Crystals that contain copper: mean nearest-neighbour distance and formation energy

For this table I ran VASP with PBEsol on 10 crystals that contain copper and took their mean nearest-neighbour distance and formation energy from the output. Unlike the other columns, the mean atomic mass needs no calculation. The formula determines it.

```
crystal               mean nearest-neighbour distance (Å)  mean atomic mass (u)  formation energy (eV/atom)
Cu2AuCl3 (P3m1)                                     2.247                  71.7                       -0.22
CuAg2O3 (C2/c)                                      1.974                  54.5                       -0.32
Cu4Ru (R-3m)                                        2.526                  71.1                        0.13
ZnCuS4 (P2_1/c)                                     2.175                  42.9                       -0.31
Mn4FeCuS8 (F-43m)                                   2.203                  42.5                       -0.61
Ba2CuH6 (Cmce)                                      2.052                  38.3                       -0.36
Cu2AgPd (P4/mmm)                                    2.628                  85.3                       -0.04
Cu9Pt2Rh (P4/mmm)                                   2.580                  88.7                       -0.07
In2Ni4CuAg (Pm)                                     2.556                  79.5                       -0.04
Ga6Cu2AsP3Te4 (Fmm2)                                2.439                  76.5                       -0.28
```

Of all the crystals here, Cu2AgPd has the largest mean nearest-neighbour distance, 2.628 Å, and CuAg2O3 the smallest mean nearest-neighbour distance, 1.974 Å. Where the mean nearest-neighbour distance is larger, the mean atomic mass is mostly higher as well. One case that goes against this is Mn4FeCuS8 and CuAg2O3: Mn4FeCuS8 has the larger mean nearest-neighbour distance of the two (2.203 Å against 1.974 Å), yet its mean atomic mass of 42.5 u is lower than the 54.5 u of CuAg2O3.